We calculated ionisation energy, electron affinity and band gap for 10 films that contain tin with PBEsol, using VASP 6.6.1. The table gives the results. Before the calculations, each structure was relaxed with PBE.

\begin{tabular}{lrrrrr}
\hline
crystal & crystal structure & film & ionisation energy (eV) & electron affinity (eV) & band gap (eV) \\
\hline
Cs2SnI6(111) & Fm-3m & 13.9 Å & 5.74 & 5.30 & 0.438 \\
ZnSnAsP(11-20) & R3m & 4.1 Å & 5.35 & 4.24 & 1.109 \\
HfSnO4(100) & P-42\_1m & 9.7 Å & 7.89 & 5.59 & 2.298 \\
Ge2SnN4(010) & P2\_1/m & 8.1 Å & 5.82 & 5.66 & 0.164 \\
SnO2(100) & rutile & 4.8 Å & 8.07 & 6.32 & 1.748 \\
Sn4PbTe5(110) & I4/mmm & 12.9 Å & 4.26 & 3.69 & 0.569 \\
Si2Sn(010) & Imm2 & 12.4 Å, H-capped & 4.45 & 3.91 & 0.537 \\
Si2GeSn(11-20) & R3m & 8.2 Å, H-capped & 4.59 & 3.54 & 1.046 \\
Ge5Sn(11-20) & P3m1 & 8.4 Å, H-capped & 4.47 & 3.82 & 0.652 \\
Mg2Sn(111) & antifluorite & 11.8 Å & 3.45 & 3.30 & 0.146 \\
\hline
\end{tabular}

Crystals with a higher ionisation energy mostly have a larger electron affinity. Against this tendency, Si2GeSn(11-20) has a higher ionisation energy than Si2Sn(010) (4.59 eV against 4.45 eV) and still a smaller electron affinity (3.54 eV against 3.91 eV). The ionisation energy is highest for SnO2(100), at 8.07 eV, and lowest for Mg2Sn(111), at 3.45 eV.